**Change in volume per atom and gap between filled and empty levels calculated for point defects in crystals that contain oxygen**

Using the unnamed code, the change in volume per atom and gap between filled and empty levels of the 9 point defects in crystals that contain oxygen collected in this table were computed with HSE06.

```
crystal  crystal structure                      defect  change in volume (%)  gap between filled and empty levels (eV)
CaAl2O4             P2_1/m  Bi-doped, cell of 28 atoms                   3.3                                     1.867
HfO2                Pca2_1                     6.25% H                  −0.4                                     1.047
Y2Si2O7               C2/m                      25% Sc                  −3.3                                     6.678
MgO              rock salt  Pd-doped, cell of 54 atoms                   1.1                                     3.284
SrTiO3              I4/mcm                    12.5% Bi                   0.8                                     0.000
GeO2                  Pbcn  Te-doped, cell of 24 atoms                   6.7                                     2.418
BaMoO4              I4_1/a                      25% Sr                  −3.0                                     5.644
LiO               P6_3/mmc   K-doped, cell of 32 atoms                  12.0                                     4.359
ZrO2                P2_1/c                      25% Lu                   4.0                                     1.181
```

Comparing the change in volume per atom with the gap between filled and empty levels across the table reveals no systematic trend. With 6.678 eV, Y2Si2O7 with 25% Sc shows the largest gap between filled and empty levels in the table, while the smallest gap between filled and empty levels, 0.000 eV, belongs to SrTiO3 with 12.5% Bi.